For 13 crystals of space group Cm that contain oxygen, the minimum direct gap and volume per atom were calculated with LDA using CP2K 2026.2, and the results are given below. The column for mean atomic mass follows from the formula of each crystal and does not depend on the calculations.

```
crystal,mean atomic mass (u),minimum direct gap (eV),volume per atom (Å³)
AlGaO3,29,3.4,9.77
ScAlO3,24,3.1,10.37
ZrTi3O8,30,3.0,12.21
AlGa3O6,33,2.7,10.03
Mg3GeO4,26,2.6,10.51
Mg3ZnO4,25,2.4,11.68
Sc2GaBiO6,46,2.3,11.49
AlInO3,38,2.1,10.77
MgZn2SnO4,42,1.7,11.95
Zn5Ge3O8,42,0.6,12.10
Zn5CdO6,45,0.3,12.14
CdSnO3,56,0.3,12.22
Zn2CdO3,49,0.2,12.78
```

As a tendency, the mean atomic mass decreases as the minimum direct gap increases, so crystals with a larger minimum direct gap mostly show a lower mean atomic mass. ZrTi3O8 and Mg3ZnO4 break the pattern. The minimum direct gap is 3.0 eV for ZrTi3O8 and 2.4 eV for Mg3ZnO4, yet the mean atomic mass of ZrTi3O8, 30 u, is higher than the 25 u of Mg3ZnO4. The tendency also fails for Sc2GaBiO6 and Zn5Ge3O8. Although Sc2GaBiO6 has the larger minimum direct gap, 2.3 eV against 0.6 eV for Zn5Ge3O8, its mean atomic mass of 46 u is higher than that of Zn5Ge3O8, which is 42 u. The largest minimum direct gap belongs to AlGaO3, at 3.4 eV, while Zn2CdO3 has the smallest, at 0.2 eV. Grouping the crystals shows that the 3 which contain cadmium reach a mean minimum direct gap of 0.3 eV, against 2.4 eV for the others.